The values in the following table are the density, volume per atom and formation energy of 16 crystals of two elements. I obtained them from SevenNet-l3i5 calculations carried out in SevenNet 0.13.0. The column of mean atomic mass needs no calculation, since the formula fixes it.

| crystal | structure | density (g/cm³) | volume per atom (Å³) | mean atomic mass (u) | formation energy (eV/atom) |
|---|---|---|---|---|---|
| Al3Cu | P4/mmm | 4.00 | 15.0 | 36 | -0.0885 |
| Al2Cu | CdI2 type | 4.45 | 14.6 | 39 | -0.0832 |
| NbO2 | P4_2/mnm | 5.65 | 12.2 | 42 | -2.4032 |
| FeSi | P6/mmm | 5.27 | 13.2 | 42 | -0.4283 |
| SnF2 | rutile | 4.45 | 19.5 | 52 | -2.2411 |
| SrCl2 | fluorite | 3.01 | 29.1 | 53 | -2.5287 |
| NbP | WC type | 6.40 | 16.1 | 62 | -1.0367 |
| Ta2O5 | C2/c | 8.43 | 12.4 | 63 | -2.8284 |
| InN | zinc blende | 6.61 | 16.2 | 64 | 0.0640 |
| Ga3Co | P4_2/mnm | 6.96 | 16.0 | 67 | -0.2810 |
| MnMo | R-3m | 9.02 | 13.9 | 75 | 0.2394 |
| Co5Ir | C2/m | 11.61 | 11.6 | 81 | 0.0242 |
| SiSn3 | P3m1 | 5.00 | 31.9 | 96 | 0.1176 |
| CaSn3 | Cu3Au type | 6.03 | 27.3 | 99 | -0.3733 |
| W2N | I4_1/amd | 17.22 | 12.3 | 127 | -0.0618 |
| Hf2Cu | I4/mmm | 12.43 | 18.7 | 140 | -0.1706 |

Of the crystals listed, W2N has the highest density, 17.22 g/cm³, and SrCl2 the lowest, 3.01 g/cm³. Where one crystal has a higher density than another, its mean atomic mass is usually higher too. Ta2O5 has a higher density than SiSn3 (8.43 g/cm³ against 5.00 g/cm³), yet its mean atomic mass is lower: 63 u against 96 u. I attribute the lower density of SiSn3 entirely to volume. Its atoms take up 31.9 Å³ each, while those of Ta2O5 take up 12.4 Å³, so SiSn3 is less dense despite its heavier atoms.